**Summary of formation energy, band gap and volume per atom for crystals that contain tungsten**

The table lists the formation energy, band gap and volume per atom of 11 crystals that contain tungsten, calculated with rVV10 in the unnamed plane-wave code. The mean atomic mass needed no calculation beyond the formula.

| crystal | formation energy (eV/atom) | mean atomic mass (u) | band gap (eV) | volume per atom (Å³) |
|---|---|---|---|---|
| WMoSeS3 (Pm) | -0.8352 | 76 | 0.80 | 19.2 |
| WMo3Se6S2 (Cm) | -0.6578 | 84 | 0.78 | 20.7 |
| WTeS (R3m) | -0.3724 | 114 | 0.59 | 22.2 |
| WMoTe2Se2 (P3m1) | -0.2725 | 115 | 0.49 | 23.9 |
| W2TeS3 (P3m1) | -0.6107 | 99 | 0.37 | 20.3 |
| WMo3Te3Se5 (P3m1) | -0.3692 | 104 | 0.28 | 23.2 |
| NbW3Se8 (P-6m2) | -0.5353 | 106 | 0.00 | 21.7 |
| WSnSe2S2 (P-3m1) | -0.3102 | 87 | 0.00 | 22.5 |
| Hf3WTe3Se5 (P3m1) | -0.7102 | 125 | 0.00 | 26.5 |
| Ta3WTe4Se4 (P3m1) | -0.3694 | 129 | 0.00 | 25.2 |
| TaW3Te4Se4 (P3m1) | -0.2497 | 130 | 0.00 | 24.3 |

A larger band gap tended to go with a smaller volume per atom. WMoTe2Se2 and NbW3Se8 went against this. WMoTe2Se2 had the larger band gap, 0.49 eV against 0.00 eV, but its volume per atom, 23.9 Å³, was larger than the 21.7 Å³ of NbW3Se8. A further exception appeared when WTeS was compared with W2TeS3. Despite the larger band gap of WTeS (0.59 eV, against 0.37 eV for W2TeS3), the volume per atom of WTeS came out larger: 22.2 Å³ for WTeS and 20.3 Å³ for W2TeS3. Averaged over the 4 crystals that contain molybdenum, the band gap was 0.59 eV, compared with 0.14 eV for the others. Calculations of this kind do not tell whether every crystal here can be made. Some of them exist only on paper.